Calculated values of transverse speed of sound and shear modulus are given for 10 crystals that contain sulfur. The calculations used PBE in the unnamed code. Mean atomic masses are given for reference and follow from the formulae.

```json
[
  {"crystal": "Zr2TeSO2 (P2_1)", "transverse speed of sound (km/s)": 2.603, "shear modulus (GPa)": 40, "mean atomic mass (u)": 62.4},
  {"crystal": "Sc2B2S5O (C2)", "transverse speed of sound (km/s)": 3.275, "shear modulus (GPa)": 29, "mean atomic mass (u)": 28.8},
  {"crystal": "Zn3Hg3TeSe3S2 (P31m)", "transverse speed of sound (km/s)": 1.692, "shear modulus (GPa)": 18, "mean atomic mass (u)": 102.2},
  {"crystal": "ZnHg2TeS2 (Imm2)", "transverse speed of sound (km/s)": 1.650, "shear modulus (GPa)": 18, "mean atomic mass (u)": 109.7},
  {"crystal": "CdS (wurtzite)", "transverse speed of sound (km/s)": 1.936, "shear modulus (GPa)": 17, "mean atomic mass (u)": 72.2},
  {"crystal": "CdHgS2 (Pmn2_1)", "transverse speed of sound (km/s)": 1.665, "shear modulus (GPa)": 16, "mean atomic mass (u)": 94.3},
  {"crystal": "Cd2HgSe2S (I-4m2)", "transverse speed of sound (km/s)": 1.600, "shear modulus (GPa)": 15, "mean atomic mass (u)": 102.6},
  {"crystal": "LaZnSbS (P4/nmm)", "transverse speed of sound (km/s)": 1.441, "shear modulus (GPa)": 12, "mean atomic mass (u)": 89.5},
  {"crystal": "ZrAs2S6 (P4_2/m)", "transverse speed of sound (km/s)": 1.567, "shear modulus (GPa)": 7, "mean atomic mass (u)": 48.2},
  {"crystal": "Na3SbSe3S (R3m)", "transverse speed of sound (km/s)": 1.309, "shear modulus (GPa)": 6, "mean atomic mass (u)": 57.5}
]
```

On the whole, the transverse speed of sound rises with the shear modulus. Compare ZnHg2TeS2 with CdS: the shear modulus is 18 GPa against 17 GPa, so higher for ZnHg2TeS2, while the transverse speed of sound of ZnHg2TeS2 is lower, 1.650 km/s against 1.936 km/s. Crystals that contain tellurium (3 in the table) average 25 GPa in shear modulus, and the rest 15 GPa.